**Worked example: effective electron mass and band gap of crystals of two elements**

For this exercise we take 6 crystals of two elements and tabulate their effective electron mass and band gap, values that were calculated with rSCAN using GPAW 26.7.0.

| crystal | structure | electron mass (mₑ) | band gap (eV) |
|---|---|---|---|
| Rb2Te | antifluorite | 0.310 | 2.19 |
| Li3P | Fm-3m | 0.426 | 1.89 |
| CsH | rock salt | 0.463 | 2.60 |
| AlP | wurtzite | 0.321 | 2.29 |
| CdSe | wurtzite | 0.094 | 1.06 |
| Si2Ge | P-3m1 | 0.277 | 0.75 |

Broadly speaking, the crystals with a larger band gap are also those with a larger effective electron mass, though the link is a tendency rather than a rule. Rb2Te and Li3P go against this tendency. Rb2Te has the larger band gap (2.19 eV against 1.89 eV), yet its effective electron mass is smaller: 0.310 mₑ against 0.426 mₑ. The band gap is largest for CsH, at 2.60 eV, and smallest for Si2Ge, at 0.75 eV.